### Computed volume per atom and formation energy of crystals of space group R-3m that contain carbon

We calculated volume per atom and formation energy for 6 crystals of space group R-3m that contain carbon with revPBE in SIESTA, and the results are collected in the table below. The mean atomic mass in the table is not a calculated result. It follows directly from the formula.

```
crystal     volume per atom (Å³)  mean atomic mass (u)  formation energy (eV/atom)
ZrTaC2                    12.143                  74.0                       -0.86
HfTaC2                    11.938                  95.9                       -0.88
ScTaC2                    11.895                  62.5                       -0.77
Zr2Nb2WC5                 11.887                  61.2                       -0.60
Zr2Nb2MoC5                11.880                  52.4                       -0.61
B4C                        7.576                  11.1                       -0.05
```

The volume per atom is largest for ZrTaC2, at 12.143 Å³, and smallest for B4C, at 7.576 Å³. In most cases a larger volume per atom goes along with a higher mean atomic mass. ZrTaC2 and HfTaC2 are a case where it does not hold. ZrTaC2 has 12.143 Å³ for volume per atom and HfTaC2 has 11.938 Å³, yet the mean atomic mass of ZrTaC2 is lower, at 74.0 u against 95.9 u. Taking the 3 crystals that contain tantalum as one group, their mean volume per atom is 11.992 Å³, while the rest of the table averages 10.448 Å³.